For 12 crystals that contain carbon, the mean nearest-neighbour distance and refractive index were calculated with PBEsol using the unnamed plane-wave code, and the results are collected in the following table. The mean atomic mass follows from the chemical formula alone and is not a result of the calculations. Whether all of these crystals can actually be made is not shown by calculations of this kind, and some of them exist only on paper.

| crystal | mean nearest-neighbour distance (Å) | long-wavelength refractive index | mean atomic mass (u) |
|---|---|---|---|
| SiC3N4 (Pm) | 1.49 | 2.420 | 15.02 |
| MgBeC4 (Cmmm) | 1.49 | 2.299 | 13.56 |
| GeSiC2 (P3m1) | 1.91 | 2.753 | 31.18 |
| ZnCdC2N4 (P-3m1) | 1.49 | 2.195 | 32.23 |
| Zn2CdC3N6 (C2/m) | 1.48 | 2.213 | 30.27 |
| Ga2C3N6 (R-3c) | 1.37 | 2.147 | 23.59 |
| SiC2N4 (Pn-3m) | 1.27 | 1.616 | 15.45 |
| Ga3InC6N12 (R3) | 1.38 | 2.122 | 25.64 |
| LiC (Immm) | 1.72 | 1.849 | 9.48 |
| GaInC3N6 (R3c) | 1.39 | 2.094 | 27.69 |
| Ga4CN2O (I-42m) | 1.95 | 2.524 | 41.86 |
| CaZnC2O6 (R-3) | 1.48 | 1.767 | 22.55 |

Where the mean nearest-neighbour distance is larger, the refractive index is mostly higher too. Compared with Zn2CdC3N6, LiC has the larger mean nearest-neighbour distance (1.72 Å against 1.48 Å). Even so, its refractive index is lower: 1.849 against 2.213. SiC3N4 and CaZnC2O6 have nearly the same mean nearest-neighbour distance, 1.49 Å and 1.48 Å, but clearly different refractive index, 2.420 and 1.767. At one end of the range lies GeSiC2, with a refractive index of 2.753. At the other lies SiC2N4, with 1.616.